# Calculated net spin moment per atom and density of states near the Fermi level for films that contain oxygen

Each row of the table is one of 11 films that contain oxygen. The columns hold net spin moment per atom and density of states near the Fermi level, and these were computed in SIESTA 5.4.2 with PBE. A different method, PBEsol, was used to relax the structures first.

```
crystal	crystal structure	film	net moment per atom (μB)	DOS within 0.2 eV of the Fermi level (states/eV per atom)
TiVO4(100)	I-4m2	7.5 Å	0.1	0.354
VO2(100)	rutile	9.1 Å	0.3	0.384
Ti3O5(001)	Cmcm	14.9 Å	0.0	0.504
NiCuO4(110)	Imma	6.0 Å	0.2	0.510
TiNbO4(010)	Pnc2	4.7 Å	0.0	0.540
CaRuO3(100)	Pnma	11.1 Å	0.3	0.580
Mn2CoO3(001)	Immm	17.8 Å	1.9	0.620
VAlO3(0001)	R-3	13.6 Å	0.4	0.661
MoO2(100)	P4_2/mnm	11.5 Å	0.3	0.759
Fe2CoO3(001)	I4/mmm	6.3 Å	1.8	0.843
Fe2O3(0001)	R-3c	4.4 Å	1.1	1.118
```

For the net spin moment per atom, a mean of 0.0 μB holds for the 3 crystals that contain titanium, and a mean of 0.8 μB for the others. Sorting the rows by density of states near the Fermi level reveals a pattern. Crystals whose density of states near the Fermi level is higher tend to have a net spin moment per atom that is larger, though not in every case. The tendency does not hold everywhere. Take TiNbO4(010) and VO2(100). The density of states near the Fermi level of TiNbO4(010) is 0.540 states/eV per atom and that of VO2(100) is 0.384 states/eV per atom, so TiNbO4(010) has the higher density of states near the Fermi level. Even so, the net spin moment per atom of TiNbO4(010) is smaller than that of VO2(100), 0.0 μB compared with 0.3 μB.